**Computed distance to the site's neighbours, change in volume per atom and maximum gap near the Fermi level of selected point defects in crystals that contain phosphorus**

The table lists the distance to the site's neighbours, change in volume per atom and maximum gap near the Fermi level of 17 point defects in crystals that contain phosphorus, calculated with PBE in the unnamed plane-wave code.

| crystal | crystal structure | defect | mean distance to neighbours (Å) | change in volume (%) | max. gap near the Fermi level (eV) |
|---|---|---|---|---|---|
| AlGa4P5 | Imm2 | 10% C | 2.0360 | −4.815 | 1.6 |
| GaP | wurtzite | C-doped, cell of 36 atoms | 2.0443 | −2.770 | 1.3 |
| B2PN | P-4m2 | 25% S | 1.9331 | −0.493 | 0.5 |
| AlGa4In3P8 | Pm | Si-doped, cell of 32 atoms | 2.3298 | −0.144 | 0.6 |
| Al2Ga2AsP3 | Cm | Ge-doped, cell of 32 atoms | 2.4527 | 0.226 | 1.1 |
| Ga3AsP2 | Cm | S-doped, cell of 36 atoms | 2.4838 | 0.308 | 0.9 |
| ZnSnP2 | P-4m2 | Si-doped, cell of 32 atoms | 2.4891 | 0.336 | 0.2 |
| Ga4In3As2P5 | Cm | S-doped, cell of 28 atoms | 2.5479 | 0.482 | 0.3 |
| Ga3As2P | P3m1 | 5.56% Bi, +0.5% biaxial strain in the (0001) plane | 2.6575 | 0.564 | 0.3 |
| KCrP2S7 | C2 | 7.14% As | 2.2891 | 0.601 | 0.8 |
| Al2AsP | Cm | Te-doped, cell of 48 atoms | 2.7015 | 0.703 | 1.5 |
| AlInP2 | P3m1 | Mg-doped, cell of 32 atoms | 2.5291 | 0.766 | 1.3 |
| Al4SbAs2P | P-42m | Ge-doped, cell of 32 atoms | 2.4938 | 0.991 | 0.5 |
| BP | I-4m2 | Si-doped, +1.5% biaxial strain in the (001) plane, cell of 32 atoms | 2.1962 | 1.308 | 1.0 |
| Ga2AsP | Cm | 12.5% S | 2.4945 | 1.334 | 0.6 |
| OsAsP | Pmn2_1 | Te-doped, cell of 24 atoms | 2.6025 | 2.215 | 0.3 |
| LiMgP | P-62m | 16.7% Te | 2.9049 | 6.910 | 0.3 |

The largest change in volume per atom belongs to LiMgP with 16.7% Te, at 6.910 %, while AlGa4P5 with 10% C has the smallest, at −4.815 %. The distance to the site's neighbours and the change in volume per atom tend to rise together: a larger distance to the site's neighbours usually goes with a larger change in volume per atom.

Compared with Si-doped BP, S-doped Ga4In3As2P5 has a larger distance to the site's neighbours (2.5479 Å against 2.1962 Å) but a smaller change in volume per atom (0.482 % against 1.308 %), which runs against the trend. The 8 crystals that contain gallium have a mean change in volume per atom of −0.602 %, while the others have one of 1.482 %.